Work function and density of states near the Fermi level of films that contain silicon

The table below gives the work function and density of states near the Fermi level of 7 films that contain silicon. All values come from PBE calculations carried out in Quantum ESPRESSO 7.5. A relaxation with LDA precedes these calculations and fixes the crystal structures.

```
crystal          crystal structure                    film  work function (eV)  DOS within 0.2 eV of the Fermi level (states/eV per atom)
RuSi(110)                CsCl type                  12.3 Å               4.945                                                      0.295
Pt2SiGe(100)                     –  7 Å, Ge at the surface               4.787                                                      0.389
NiSi(001)                     Pnma                  13.7 Å               4.405                                                      0.377
Pt4Si2GePb(100)                  –  7 Å, Pb at the surface               4.359                                                      0.389
ZrTiSi3Ge(100)                  C2                   8.6 Å               4.032                                                      0.447
HfTiSi2(010)                P2_1/m                   7.3 Å               3.768                                                      0.561
Hf2Si(101)                  I4/mcm                  10.0 Å               3.443                                                      0.619
```

Crystals with a higher density of states near the Fermi level mostly have a smaller work function. One exception concerns Pt2SiGe(100) and NiSi(001): Pt2SiGe(100) has the higher density of states near the Fermi level, 0.389 states/eV per atom compared with 0.377 states/eV per atom, but its work function, 4.787 eV, is larger than the 4.405 eV of NiSi(001). RuSi(110) shows the largest work function in the table (4.945 eV), while Hf2Si(101) shows the smallest (3.443 eV).